### Calculated density of states near the Fermi level and maximum atomic spin moment of crystals that contain nickel

The density of states near the Fermi level and maximum atomic spin moment of 11 crystals that contain nickel were computed at the PBEsol level with FLEUR. The table below gives the results. Structure relaxation had been done earlier with PBE. The mean atomic masses were derived from the formulas alone.

| crystal | mean atomic mass (u) | DOS within 0.2 eV of the Fermi level (states/eV per atom) | max. spin moment of an atom (μB) |
|---|---|---|---|
| FeNi2 (Cmmm) | 57.7 | 0.8 | 2.770 |
| FeNi (R-3m) | 57.3 | 0.9 | 2.584 |
| Ni5Pd3 (I4/mmm) | 76.6 | 1.7 | 0.837 |
| Fe5NiPt2 (Cmmm) | 91.0 | 0.9 | 2.785 |
| MnNi (R-3m) | 56.8 | 1.7 | 0.001 |
| CoNi2Ru (Cmmm) | 69.3 | 1.4 | 1.833 |
| Mn2ZnAl4Ni (Pmmm) | 42.7 | 0.4 | 2.395 |
| Mn2Ni3Pd3 (P-4m2) | 75.7 | 0.9 | 3.688 |
| AlNiCuRu (F-43m) | 62.6 | 1.2 | 0.537 |
| Ni3Pd2 (C2/m) | 77.8 | 1.7 | 0.811 |
| MnNi4Cu3 (I4/mmm) | 60.0 | 1.0 | 3.241 |

- Of all entries, Mn2Ni3Pd3 gave the largest maximum atomic spin moment (3.688 μB) and MnNi the smallest (0.001 μB).
- Crystals with a larger maximum atomic spin moment mostly had a lower density of states near the Fermi level.
- MnNi4Cu3 (maximum atomic spin moment 3.241 μB, density of states near the Fermi level 1.0 states/eV per atom) and Mn2ZnAl4Ni (maximum atomic spin moment 2.395 μB, density of states near the Fermi level 0.4 states/eV per atom) did not fit: the crystal with the larger maximum atomic spin moment had the higher density of states near the Fermi level.
- The comparison of Ni5Pd3 with AlNiCuRu also went against the tendency: with the larger maximum atomic spin moment of the two (0.837 μB against 0.537 μB), Ni5Pd3 still had the higher density of states near the Fermi level (1.7 states/eV per atom against 1.2 states/eV per atom).